## Crystals of the Cu3Au type that contain palladium and their product of resistivity and mean free path, lattice parameter a and electron mean free path at 300 K

The table lists the product of resistivity and mean free path, lattice parameter a and electron mean free path at 300 K of 7 crystals of the Cu3Au type that contain palladium. All values were calculated with PBEsol in the unnamed plane-wave code.

```
crystal  resistivity × mean free path (×10⁻¹⁶ Ω m²)   a (Å)  electron mean free path at 300 K (nm)
Ag3Pd                                           9.7  4.0043                                     52
TiPd3                                          31.7  3.8673                                     43
Au3Pd                                           9.5  4.0278                                     41
Cu3Pd                                           8.0  3.6538                                     33
LuPd3                                          12.0  4.0175                                     17
AuPd3                                           6.5  3.9263                                     16
MgPd3                                           7.6  3.9062                                     12
```

In most cases, a longer electron mean free path at 300 K comes with a larger product of resistivity and mean free path. Au3Pd and LuPd3 go against this trend. Au3Pd has the longer electron mean free path at 300 K of the two, 41 nm against 17 nm. Yet its product of resistivity and mean free path is smaller: 9.5 ×10⁻¹⁶ Ω m² against 12.0 ×10⁻¹⁶ Ω m². The series Cu3Pd 8.0 ×10⁻¹⁶ Ω m², Ag3Pd 9.7 ×10⁻¹⁶ Ω m², Au3Pd 9.5 ×10⁻¹⁶ Ω m² changes one element down a group. Its product of resistivity and mean free path follows no single direction.